Calculated effective electron mass and formation energy for crystals of space group Cm that contain selenium

The table below lists effective electron mass and formation energy for 13 crystals of space group Cm that contain selenium, calculated with PBE+D3(BJ) in GPAW.

```
crystal	electron mass (mₑ)	formation energy (eV/atom)
W2MoSe2S4	0.60	-0.86
HfSn3Se3S5	0.54	-0.72
Sn3Se4S2	0.30	-0.43
AlGaIn4Se3S3	0.26	-0.57
Ga6SeS5	0.17	-0.70
Ga4In2Se3S3	0.14	-0.60
Ga6TeSe3S2	0.14	-0.56
Ga3In3Se4S2	0.11	-0.55
Ga6TeSe5	0.10	-0.51
In3TeSeS	0.09	-0.44
GaInSe2	0.09	-0.51
In4TeSe2S	0.08	-0.45
GaIn3TeSe3	0.07	-0.43
```

The mean formation energy is -0.48 eV/atom for the 5 crystals that contain tellurium and -0.62 eV/atom for the rest. There is a tendency for the effective electron mass to go down as the formation energy goes up, with some exceptions. Compare Sn3Se4S2 and Ga3In3Se4S2: formation energy -0.43 eV/atom and -0.55 eV/atom, effective electron mass 0.30 mₑ and 0.11 mₑ. Here the crystal with the higher formation energy has the larger effective electron mass, against the trend.